## Single layers: electron affinity, ionisation energy, maximum atomic spin moment and band gap

The table below lists the electron affinity, ionisation energy, maximum atomic spin moment and band gap of 10 single layers, all calculated with HSE06 in the unnamed plane-wave code. The crystal structures were relaxed beforehand with PBEsol, a different method from the one used for these values.

\begin{tabular}{lrrrr}
\hline
crystal & electron affinity (eV) & ionisation energy (eV) & max. spin moment of an atom (μB) & band gap (eV) \\
\hline
MnPO3 & 3.77 & 8.2 & 4.328 & 4.4 \\
MgNiCl4 & 3.94 & 8.4 & 1.671 & 4.4 \\
CrBrO & 3.94 & 6.9 & 2.467 & 3.0 \\
CdNiCl4 & 3.94 & 8.4 & 1.678 & 4.4 \\
MnNiCl4 & 3.98 & 7.5 & 4.448 & 3.5 \\
CrClO & 4.08 & 7.5 & 2.460 & 3.5 \\
NiHgCl4 & 4.36 & 8.2 & 1.674 & 3.8 \\
NiPO3 & 4.39 & 8.5 & 1.722 & 4.1 \\
Li3Ga2FeS6 & 5.20 & 7.4 & 3.783 & 2.2 \\
CuCl2 & 5.42 & 7.9 & 0.648 & 2.5 \\
\hline
\end{tabular}

- In the electron affinity column the two ends are CuCl2 and MnPO3: CuCl2 has the largest electron affinity with 5.42 eV, and MnPO3 the smallest electron affinity with 3.77 eV.
- The band gap and the electron affinity broadly run against each other here. Where the band gap is larger, the electron affinity is mostly smaller.
- The tendency does not hold for NiPO3 and CrBrO. The band gap of NiPO3 is larger, 4.1 eV compared with 3.0 eV, but its electron affinity, 4.39 eV, is larger than that of CrBrO, 3.94 eV.